### Results for crystals of four elements: density and bulk modulus

Using MACE, the density and bulk modulus of 10 crystals of four elements were calculated with MACE-MPA-0. The results are tabulated below.

\begin{tabular}{lrrr}
\hline
crystal & structure & density (g/cm³) & bulk modulus (GPa) \\
\hline
AlInAsP & Pmm2 & 4.2 & 73.4 \\
Zr2Ti2NbN5 & C2/m & 6.7 & 259.8 \\
Sr2HfNbO6 & P4/mmm & 6.5 & 160.2 \\
HfTiN2O & I4mm & 5.6 & 130.3 \\
Ta3Nb3V2N8 & P3m1 & 10.3 & 321.7 \\
TiCr2Mo3N6 & P-31m & 7.7 & 409.9 \\
La4Hf3TiO14 & R-3m & 7.3 & 177.1 \\
Si11Ge2SnC2 & Cm & 3.3 & 68.2 \\
HfCdSi2O7 & C2 & 5.5 & 143.2 \\
V3Co2RuSi3 & Imm2 & 5.8 & 137.3 \\
\hline
\end{tabular}

Crystals with a higher density mostly have a higher bulk modulus as well. One exception is given by HfTiN2O and HfCdSi2O7, with values of density of 5.6 g/cm³ and 5.5 g/cm³ and values of bulk modulus of 130.3 GPa and 143.2 GPa. Here the crystal with the higher density, HfTiN2O, has the lower bulk modulus. Among the listed crystals, 3 contain niobium. Their mean density is 7.8 g/cm³, compared with 5.6 g/cm³ for the rest. The density is highest for Ta3Nb3V2N8 and lowest for Si11Ge2SnC2, with values of 10.3 g/cm³ and 3.3 g/cm³ respectively.